# Results for gold-doped crystals: distance to the site's neighbours and change in volume per atom

Here I collect 7 gold-doped crystals together with their distance to the site's neighbours and change in volume per atom. All values come from my own GFN1-xTB calculations in tblite 0.8.0.

| crystal | crystal structure | defect | mean distance to neighbours (Å) | change in volume (%) |
|---|---|---|---|---|
| CoSi | P2_13 | Au-doped, cell of 32 atoms | 2.6869 | 2.9 |
| Rh | fcc | Au-doped, cell of 27 atoms | 2.7452 | 1.0 |
| Pd | fcc | Au-doped, cell of 27 atoms | 2.8472 | 0.8 |
| Ru | hcp | Au-doped, cell of 36 atoms | 2.7566 | 0.6 |
| InAs | zinc blende | Au-doped, cell of 32 atoms | 2.5878 | −0.9 |
| InP | zinc blende | Au-doped, cell of 32 atoms | 2.5347 | −0.9 |
| Ti | hcp | Au-doped, cell of 36 atoms | 2.9175 | −1.3 |

In this set, the distance to the site's neighbours and the change in volume per atom appear to vary independently of each other. The change in volume per atom ranges from −1.3 % for Au-doped Ti up to 2.9 % for Au-doped CoSi.